We calculate the mean nearest-neighbour distance and net spin moment per atom of 11 films that contain cobalt with PBE, using VASP 6.6.1, and collect the results below.

| crystal | crystal structure | film | mean nearest-neighbour distance (Å) | net moment per atom (μB) |
|---|---|---|---|---|
| CoMoSi(110) | half-Heusler | 9.8 Å | 2.3327 | 0.008 |
| Ti2Al3Co(010) | – | 12 Å, Co at the surface | 2.6372 | 0.014 |
| Al2Co(10-10) | P-3m1 | 4.8 Å | 2.4738 | 0.475 |
| CoNi3Pd2(010) | Amm2 | 7.5 Å | 2.4400 | 0.819 |
| CoRh(110) | P4/mmm | 5.6 Å | 2.4729 | 0.922 |
| CoPd(11-20) | R-3m | 5.4 Å | 2.4679 | 1.133 |
| FeCoB(110) | Fmmm | 3.6 Å | 1.9648 | 1.145 |
| CoPt(101) | P4/mmm | 10.9 Å | 2.5967 | 1.149 |
| Co2Pd(10-10) | CdI2 type | 9.1 Å | 2.4354 | 1.310 |
| MnCoPd2(110) | Pmmm | 4.4 Å | 2.5503 | 1.678 |
| Fe3Co2(0001) | R-3m | 8.2 Å | 2.3625 | 2.286 |

In this set the net spin moment per atom does not follow the mean nearest-neighbour distance in any clear way. Ti2Al3Co(010) has the largest mean nearest-neighbour distance in the table, at 2.6372 Å, and FeCoB(110) the smallest, at 1.9648 Å.